Calculated outward shift of the neighbours and defect formation energy of point defects in crystals that contain scandium

With Quantum ESPRESSO 7.5, the outward shift of the neighbours and defect formation energy were computed at the PBE level for 18 point defects in crystals that contain scandium, which are collected in the following table.

| crystal | crystal structure | defect | mean outward shift of neighbours (Å) | defect formation energy (eV) |
|---|---|---|---|---|
| Sc2Al3In3N8 | Cmm2 | Al vacancy (site 2 of 2), cell of 31 atoms | 0.48 | 8.792 |
| CaSc2CO2 | I4/mmm | C vacancy, cell of 29 atoms | 0.43 | 1.385 |
| CsScCl3 | P6_3/mmc | Sc vacancy, cell of 29 atoms | 0.16 | −0.701 |
| YSc2In2N5 | R3m | N vacancy (next to 6 Sc), cell of 29 atoms | 0.12 | 3.363 |
| ScGaN2 | Pmmn | Ga vacancy, cell of 31 atoms | 0.12 | 5.065 |
| Sc4GaN5 | R-3m | Ga vacancy, cell of 39 atoms | 0.11 | 5.501 |
| YScN2 | C2/m | N vacancy (next to 2 Sc and 4 Y), cell of 31 atoms | 0.08 | 3.121 |
| ScNbO4 | Pmc2_1 | O vacancy (site 2 of 4), cell of 23 atoms | 0.08 | 5.136 |
| ScHO2 | Pnma | H vacancy, cell of 31 atoms | 0.07 | 3.007 |
| YSc4N5 | Immm | Y-on-Sc antisite (site 1 of 2), cell of 30 atoms | 0.07 | 0.643 |
| YScIn2N4 | R-3m | Y-on-Sc antisite, cell of 32 atoms | 0.06 | 0.216 |
| ScInO3 | P6_3/mmc | In-on-Sc antisite, cell of 30 atoms | 0.05 | 4.980 |
| ScVSi2 | Pmn2_1 | V-on-Si antisite (next to 4 Sc, 2 Si and 3 V), cell of 32 atoms | 0.02 | 1.971 |
| ScCo2 | cubic Laves | Co vacancy, cell of 23 atoms | −0.02 | 1.950 |
| ScAl3O6 | Cm | O vacancy (next to 2 Al and 1 Sc), cell of 29 atoms | −0.02 | 6.102 |
| LiScSn | half-Heusler | Sn-on-Sc antisite, cell of 24 atoms | −0.11 | 1.314 |
| ScAuGe | P6_3mc | Au vacancy, cell of 35 atoms | −0.16 | 1.160 |
| ScAlGa2O6 | Cm | O vacancy (next to 1 Ga), cell of 29 atoms | −0.43 | 4.489 |

The highest defect formation energy in the table is found for the Al vacancy in Sc2Al3In3N8 (8.792 eV), the lowest for the Sc vacancy in CsScCl3 (−0.701 eV). The outward shift of the neighbours and the defect formation energy appear to be unrelated for the crystals listed here. Of the crystals listed, 3 contain aluminium. Their mean defect formation energy is 6.461 eV, against 2.541 eV for the remaining entries. Defects are modelled as neutral. The atoms added or removed are exchanged with the pure elements in the energies given.